**Data on crystals of 5 elements: mean nearest-neighbour distance and band gap**

All mean nearest-neighbour distance and band gap values for the 10 crystals of 5 elements below were calculated in VASP 6.6.1 at the TPSS level.

\begin{tabular}{lrrr}
\hline
crystal & structure & mean nearest-neighbour distance (Å) & band gap (eV) \\
\hline
HfTiTaNbO8 & Cmm2 & 2.03 & 0.0 \\
Cu2AgAuPd2Sn2 & Pm & 2.76 & 0.0 \\
ZrHfTaNbO8 & Cmm2 & 2.05 & 0.0 \\
KNbCdWO6 & F-43m & 2.14 & 0.0 \\
Sr2Au2SeSF2 & P4mm & 2.62 & 0.4 \\
LaTiAlSnO6 & F-43m & 2.07 & 2.0 \\
SrCaZrTiO6 & F-43m & 2.14 & 2.5 \\
BaSrHfTiO6 & Pmm2 & 2.14 & 2.5 \\
Y4HfTi2SnO14 & C2/m & 2.06 & 3.1 \\
BaSrHfSnO6 & F-43m & 2.24 & 4.0 \\
\hline
\end{tabular}

No consistent pattern links the band gap to the mean nearest-neighbour distance among the crystals listed. The calculations do not establish that each of these crystals can be made, and some of them have so far existed only on paper.